### Lattice parameter b and lattice parameter a of crystals of space group Pm

Below are the lattice parameter b and lattice parameter a of 18 crystals of space group Pm. Each value was computed with MS2 in GPAW.

| crystal | b (Å) | a (Å) |
|---|---|---|
| Si5Ge3C4 | 2.9669 | 4.860 |
| ZrNb2PdSi4 | 3.6691 | 4.987 |
| TiNb2PdSi4 | 3.6008 | 5.169 |
| CoNi3Si2Ge2 | 3.3455 | 5.197 |
| Ni3PtSi4 | 3.4244 | 5.218 |
| Ni2Ir2Si3Ge | 3.4682 | 5.218 |
| Ni3IrSi2Ge2 | 3.3934 | 5.303 |
| TaNb2PdSi4 | 3.5867 | 5.340 |
| Ni2Pt2Si3Ge | 3.5082 | 5.351 |
| Ni3PdSi2Ge2 | 3.3908 | 5.386 |
| Ni3RuSi2Ge2 | 3.1018 | 5.513 |
| Al2GaInAs3P | 4.0425 | 5.718 |
| Ga3InAs2N2 | 3.6697 | 6.113 |
| Zn5HgS6 | 3.8619 | 6.722 |
| Zn3Cd2HgS6 | 3.9604 | 6.960 |
| Ga3In3As5N | 4.0306 | 7.008 |
| Cd5HgS6 | 4.1626 | 7.203 |
| GaInSbAs | 4.3105 | 7.467 |

No crystal in the table exceeds the lattice parameter b of GaInSbAs, which is 4.3105 Å, and none falls below that of Si5Ge3C4, which is 2.9669 Å. Sorted by lattice parameter a, the crystals fall roughly into the same order by lattice parameter b. A larger lattice parameter a usually comes with a larger lattice parameter b. The tendency does not hold for Ni3RuSi2Ge2 and ZrNb2PdSi4. The lattice parameter a of Ni3RuSi2Ge2, 5.513 Å, is larger than that of ZrNb2PdSi4, 4.987 Å, but its lattice parameter b, 3.1018 Å, is smaller than the 3.6691 Å of ZrNb2PdSi4. Likewise, Ni3PdSi2Ge2 has a larger lattice parameter a than TiNb2PdSi4 (5.386 Å versus 5.169 Å), while the lattice parameter b of Ni3PdSi2Ge2 is smaller (3.3908 Å versus 3.6008 Å). The 11 crystals that contain silicon have a mean lattice parameter b of 3.4051 Å. For the others the mean is 4.0055 Å. Such calculations leave open whether all these crystals can be made. Several of them exist only on paper.